### Crystals of the WC type that contain aluminium: density and lattice parameter c

Below are density and lattice parameter c of 6 crystals of the WC type that contain aluminium. The values come from rSCAN calculations run in GPAW.

| crystal | density (g/cm³) | c (Å) |
|---|---|---|
| AlN | 3.87 | 2.560 |
| AlRu | 7.67 | 3.859 |
| AlW | 11.35 | 4.438 |
| TaAl | 10.12 | 4.615 |
| TiAl | 3.77 | 4.621 |
| NbAl | 5.79 | 4.636 |

Density ranges from 3.77 g/cm³ for TiAl to 11.35 g/cm³ for AlW. Lattice parameter c and density show no clear relation in this table. With lattice parameter c of 4.615 Å and 4.636 Å, TaAl and NbAl are near twins in that respect. In density they differ: 10.12 g/cm³ and 5.79 g/cm³.